We calculated the volume per atom, density and Fermi velocity of 9 crystals that contain antimony with PBE+D3(BJ). The runs were done in CP2K. The table shows the results.

| crystal | volume per atom (Å³) | density (g/cm³) | mean Fermi velocity (×10⁵ m/s) |
|---|---|---|---|
| NaSb (zinc blende) | 40.208 | 2.99 | 3.291 |
| InAuSb2 (R3m) | 32.193 | 7.16 | 6.018 |
| InAuSb2 (P3m1) | 31.784 | 7.25 | 6.383 |
| GaInSbP (R3m) | 27.540 | 5.08 | 3.743 |
| GaSbP2 (P-4m2) | 24.434 | 4.31 | 5.401 |
| GaAlSb2 (R-3m) | 23.488 | 6.01 | 8.740 |
| GaInSbN (Pmm2) | 21.299 | 6.24 | 7.487 |
| Ga2SbN (P-4m2) | 19.200 | 5.95 | 6.365 |
| AlGaSbN (Pmm2) | 18.444 | 5.23 | 7.699 |

The Fermi velocity and the volume per atom tend to move in opposite directions. A higher Fermi velocity mostly goes with a smaller volume per atom. One exception is InAuSb2 (R3m). It has a higher Fermi velocity than GaInSbP (6.018 ×10⁵ m/s against 3.743 ×10⁵ m/s), but a larger volume per atom (32.193 Å³ against 27.540 Å³). Compare InAuSb2 (P3m1) (Fermi velocity 6.383 ×10⁵ m/s) with Ga2SbN (Fermi velocity 6.365 ×10⁵ m/s). The Fermi velocity is nearly the same. The volume per atom is not: 31.784 Å³ against 19.200 Å³. Split the table into the 3 crystals that contain nitrogen and the rest. The mean Fermi velocity is 7.184 ×10⁵ m/s for the first group and 5.596 ×10⁵ m/s for the second. Some of these crystals exist only on paper. Calculations of this kind do not show which ones can be made.